Crystals that contain iron and their formation energy and net spin moment per atom

We ran PBE calculations in VASP on 12 crystals that contain iron, and what you see in the table are the resulting formation energy and net spin moment per atom. The mean atomic mass column is just worked out from the formula of each crystal.

```
crystal	formation energy (eV/atom)	net moment per atom (μB)	mean atomic mass (u)
FeWP8 (P-31c)	-0.30	0.0	49
ScVFe4 (P-3m1)	-0.14	0.7	53
Fe2Ni (cubic Laves)	0.17	1.7	57
Fe2Ni3 (P-3m1)	0.02	1.4	58
CaFe6Ni3As5 (P6_3/mmc)	-0.25	0.0	62
CaGa9Fe (P6_3/mmc)	-0.19	0.0	66
Fe4Pd (R-3m)	0.06	2.2	66
Mg2Fe2SnSb (Pnma)	0.02	0.7	67
LuFe5Ni4Mo3 (Cm)	-0.06	0.0	75
FeCoSn2 (P6/mmm)	-0.06	0.4	88
Lu3TlFe6Ni2 (P6_3/mmc)	-0.07	1.1	98
FePt3 (C2/m)	-0.14	1.0	160
```

So net spin moment per atom and formation energy tend to rise together, and a larger net spin moment per atom generally means a higher formation energy. If you compare ScVFe4 with LuFe5Ni4Mo3, it goes against the trend. ScVFe4 has the larger net spin moment per atom (0.7 μB against 0.0 μB), and still its formation energy (−0.14 eV/atom) is lower than that of LuFe5Ni4Mo3 (−0.06 eV/atom). Another case of the same kind is FePt3 next to FeCoSn2. Here FePt3 sits at 1.0 μB in net spin moment per atom and FeCoSn2 at 0.4 μB, so FePt3 is the one whose net spin moment per atom is larger. Even so, FePt3 has a formation energy of −0.14 eV/atom, which is lower than the −0.06 eV/atom of FeCoSn2.